**Calculated defect formation energy and density of states near the Fermi level for osmium vacancies**

Below are 8 osmium vacancies with their defect formation energy and density of states near the Fermi level, all computed at the r2SCAN level using VASP.

| crystal | crystal structure | defect | defect formation energy (eV) | DOS within 0.4 eV of the Fermi level (states/eV per atom) |
|---|---|---|---|---|
| LaOs4As12 | Im-3 | Os vacancy, cell of 33 atoms | 2.940 | 0.2 |
| Os | hcp | Os vacancy, cell of 35 atoms | 3.084 | 0.6 |
| OsO2 | rutile | Os vacancy, cell of 23 atoms | -1.075 | 0.6 |
| OsB2 | Pmmn | Os vacancy, cell of 23 atoms | 2.579 | 0.2 |
| Pt4Os | R-3m | Os vacancy, cell of 34 atoms | 1.042 | 1.1 |
| TiOsP | P-62m | Os vacancy, cell of 26 atoms | 0.631 | 0.5 |
| OsMo3 | Pm-3n | Os vacancy, cell of 31 atoms | 3.371 | 0.9 |
| ThOsSi3 | I4mm | Os vacancy, cell of 24 atoms | 3.155 | 0.4 |

Here the defect formation energy does not follow the density of states near the Fermi level in any obvious way. Each defect is neutral, with its energy given for atoms exchanged with the pure elements.